Films with (10-11) faces: calculated electron affinity, ionisation energy and band gap

The table lists the electron affinity, ionisation energy and band gap of 10 films with (10-11) faces, as calculated with r2SCAN in VASP. Relaxation of the crystal structures was carried out earlier with PBEsol.

```
crystal	crystal structure	film	electron affinity (eV)	ionisation energy (eV)	band gap (eV)
TiO2(10-11)	P3_121	7.8 Å	4.4	8.3	3.837
TiZnO3(10-11)	R-3	8.4 Å	3.8	7.0	3.143
MgGeO3(10-11)	R-3	8.2 Å	3.3	6.2	2.897
TeS2(10-11)	–	10 Å, S at the surface	5.1	5.5	0.456
TeSe2(10-11)	–	10 Å, Se at the surface	4.8	5.2	0.342
Si(10-11)	P6_3/mmc	10.3 Å, H-capped	3.7	4.8	1.051
Ge(10-11)	P6_3/mmc	7.7 Å, H-capped	3.4	4.6	1.226
SrAl2Si2(10-11)	P-3m1	6.5 Å	3.4	3.6	0.200
Li2ZrN2(10-11)	P-3m1	7.5 Å	2.1	3.4	1.306
La2O3(10-11)	P-3m1	11.8 Å	0.8	2.1	1.298
```

Where the electron affinity is larger, the ionisation energy is mostly higher too. Against the trend, a larger electron affinity is found for Si(10-11) than for MgGeO3(10-11) (3.7 eV and 3.3 eV), whereas the ionisation energy of Si(10-11) is lower: 4.8 eV, compared with 6.2 eV. Of all entries, TiO2(10-11) has the highest ionisation energy, at 8.3 eV, while La2O3(10-11) has the lowest, at 2.1 eV.